**Crystals that contain gallium and their band gaps**

The table lists the band gaps of 18 crystals that contain gallium, as calculated with PBE+D3(BJ) in SIESTA. The crystal structures had previously been relaxed with PBEsol. Unlike the other columns, the mean atomic mass is derived directly from the formula rather than calculated.

| crystal | mean atomic mass (u) | band gap (eV) |
|---|---|---|
| AlGa2As3 (Imm2) | 65 | 1.0 |
| Ga3InN4 (P-4m2) | 48 | 1.0 |
| Ga5As2P3 (R3m) | 59 | 1.2 |
| Al2GaN3 (Cmc2_1) | 28 | 3.4 |
| Ga3InO6 (R32) | 42 | 1.9 |
| Al2Ga3Sb2As3 (R3m) | 73 | 0.0 |
| GaN (R-3m) | 42 | 0.8 |
| Ga5CuS8 (P-42m) | 48 | 1.2 |
| Ga2AsP (P3m1) | 61 | 1.0 |
| GaN (wurtzite) | 42 | 2.0 |
| Al2GaIn2P5 (Cm) | 51 | 1.2 |
| La2AlGaO6 (I4/m) | 47 | 3.5 |
| Ga3AlN4 (Pm) | 37 | 2.5 |
| Ga3AlN4 (P3m1) | 37 | 2.5 |
| Al2Ga3P5 (Cm) | 42 | 1.5 |
| Al2GaAs3 (I-4m2) | 58 | 1.4 |
| Ga5CuTe8 (P-42m) | 102 | 0.3 |
| ZnGa2S4 (I-42m) | 48 | 2.2 |

In most cases, the mean atomic mass is lower where the band gap is larger. One departure is seen for Al2GaAs3, whose band gap of 1.4 eV is larger than the 0.8 eV of GaN (R-3m), while its mean atomic mass of 58 u is higher than the 42 u of GaN (R-3m). A mean band gap of 0.9 eV is found for the 5 crystals that contain arsenic. The others average 1.8 eV. The largest band gap in the table is found for La2AlGaO6 (3.5 eV), the smallest for Al2Ga3Sb2As3 (0.0 eV).

The band gaps given by PBE+D3(BJ) tend to be smaller than measured ones.